**Films that contain titanium and their calculated work function and density of states near the Fermi level**

This brief covers 10 films that contain titanium. Their work function and density of states near the Fermi level, as listed in the table, were calculated with rVV10 in VASP. All calculations start from geometries previously relaxed with PBEsol.

```
crystal,crystal structure,film,work function (eV),DOS within 0.2 eV of the Fermi level (states/eV per atom)
ZrTiSi4(010),Amm2,7.2 Å,4.54,0.676
TiVSi4(010),Amm2,5.2 Å,4.70,0.762
Ti2Pd3Pt3(111),–,"9 Å, Pd at the surface",5.26,0.660
Ti2Ga(10-10),P6_3/mmc,15.5 Å,4.08,1.415
Ti2CoO3(11-20),–,"8 Å, Co at the surface",4.61,0.420
Ti2SeS(100),Imm2,8.2 Å,3.96,0.845
Ti2Pt3Ir3(111),–,"9 Å, Ir at the surface",5.43,0.825
Ti2SnO3(11-20),–,"8 Å, Sn at the surface",3.94,0.501
TiCu2Au(110),P4/mmm,8.9 Å,4.69,0.874
TiPt3(111),–,"9 Å, Pt at the surface",5.44,0.506
```

For these crystals, density of states near the Fermi level and work function vary largely independently of one another. The density of states near the Fermi level ranges from 0.420 states/eV per atom for Ti2CoO3(11-20) to 1.415 states/eV per atom for Ti2Ga(10-10). With density of states near the Fermi level values of 0.501 states/eV per atom and 0.506 states/eV per atom, Ti2SnO3(11-20) and TiPt3(111) are close in this respect. Their work function, however, is 3.94 eV and 5.44 eV respectively.